Density, elastic constant C33 and Young's modulus across a set of crystals of three elements

The table below lists the calculated density, elastic constant C33 and Young's modulus of 16 crystals of three elements, obtained with rev-vdW-DF2 in CP2K 2026.2. Note on the columns: the mean atomic mass is derived from the formula, not from the calculations.

| crystal | structure | mean atomic mass (u) | density (g/cm³) | C33 (GPa) | Young's modulus (GPa) |
|---|---|---|---|---|---|
| Al2TeSe | R3m | 65 | 3.803 | 36 | 43 |
| TiSeS | P-3m1 | 53 | 4.294 | 39 | 49 |
| In2BP3 | I-4m2 | 56 | 4.438 | 145 | 96 |
| In3AsP2 | I-4m2 | 80 | 4.860 | 80 | 70 |
| HfSnS4 | P3m1 | 71 | 5.145 | 36 | 56 |
| GeSb2Se4 | R3m | 90 | 5.643 | 44 | 60 |
| Ge2TeSe | P4/mmm | 88 | 5.747 | 152 | 95 |
| ZrTiC2 | P4/mmm | 41 | 5.783 | 499 | 409 |
| TaMoS4 | P-6m2 | 68 | 6.051 | 66 | 89 |
| Pt2SnS6 | P-31m | 78 | 6.186 | 25 | 58 |
| GaInN2 | P-4m2 | 53 | 6.368 | 201 | 179 |
| Cd5Te4Se | I4/mmm | 115 | 6.881 | 89 | 59 |
| CdBi4Te7 | P-3m1 | 153 | 7.347 | 40 | 45 |
| HfTeSe | P3m1 | 128 | 7.589 | 41 | 54 |
| WSeS | P-3m1 | 98 | 8.363 | 51 | 94 |
| WSeS | R3m | 98 | 8.414 | 50 | 93 |

At one end of the range sits ZrTiC2, with a Young's modulus of 409 GPa. At the other end is Al2TeSe, with 43 GPa. Broadly, crystals with a higher Young's modulus also tend to have a higher elastic constant C33. Not every crystal follows this pattern. Compare Pt2SnS6 and CdBi4Te7, whose Young's modulus values are 58 GPa and 45 GPa, respectively. Although the Young's modulus of Pt2SnS6 is higher, its elastic constant C33 (25 GPa) is lower than that of CdBi4Te7 (40 GPa). A similar case is WSeS (R3m) compared with Cd5Te4Se. Although the Young's modulus of WSeS (R3m) is higher (93 GPa versus 59 GPa), its elastic constant C33 is lower, at 50 GPa compared with 89 GPa.